### Computed maximum zone-centre phonon frequency without LO shift and elastic constant C33 of crystals that contain niobium

I computed maximum zone-centre phonon frequency without LO shift and elastic constant C33 for 18 crystals that contain niobium with PET-OMAD-S, using UPET. The results are in the table.

| crystal | max. phonon at Γ, no LO shift (cm⁻¹) | C33 (GPa) |
|---|---|---|
| Nb3Al3N8 (R-3m) | 902.5 | 461.9 |
| NbWCO (P3m1) | 755.4 | 472.0 |
| TaNbC2 (P3m1) | 685.7 | 424.1 |
| NbMo2CN2 (P3m1) | 679.7 | 648.3 |
| TaNb2C3 (P-3m1) | 666.0 | 416.6 |
| HfNb2CN2 (P3m1) | 638.5 | 397.3 |
| TaNbC2 (P4/nmm) | 622.4 | 603.7 |
| Ti3Nb2N5 (I4/mmm) | 617.8 | 544.0 |
| Nb2SiC (P-6m2) | 610.1 | 395.9 |
| Zr2HfNb2N5 (R3m) | 561.4 | 381.5 |
| TaNb2N3 (R32) | 545.9 | 694.2 |
| NbAl2Ru (I-4m2) | 369.5 | 235.5 |
| TaNbAl10 (R-3) | 369.1 | 237.5 |
| Ti3NbGe2 (I4mm) | 340.8 | 274.4 |
| Hf3Nb2Al3 (P6_3/mcm) | 337.9 | 177.2 |
| Sr2TiNbSe6 (P-3m1) | 292.1 | 91.9 |
| TaNbGe (P3m1) | 255.8 | 227.1 |
| NbCu (P4/mmm) | 235.1 | 247.6 |

A higher maximum zone-centre phonon frequency without LO shift tends to go with a higher elastic constant C33, though not in every case. One exception: TaNbC2 (P3m1) has a higher maximum zone-centre phonon frequency without LO shift than TaNb2N3, 685.7 cm⁻¹ against 545.9 cm⁻¹, but its elastic constant C33 is lower, 424.1 GPa against 694.2 GPa. Nb3Al3N8 has the highest maximum zone-centre phonon frequency without LO shift in the table, 902.5 cm⁻¹. NbCu has the lowest, 235.1 cm⁻¹. Mean maximum zone-centre phonon frequency without LO shift: 665.4 cm⁻¹ for the 7 crystals that contain carbon, 438.9 cm⁻¹ for the rest.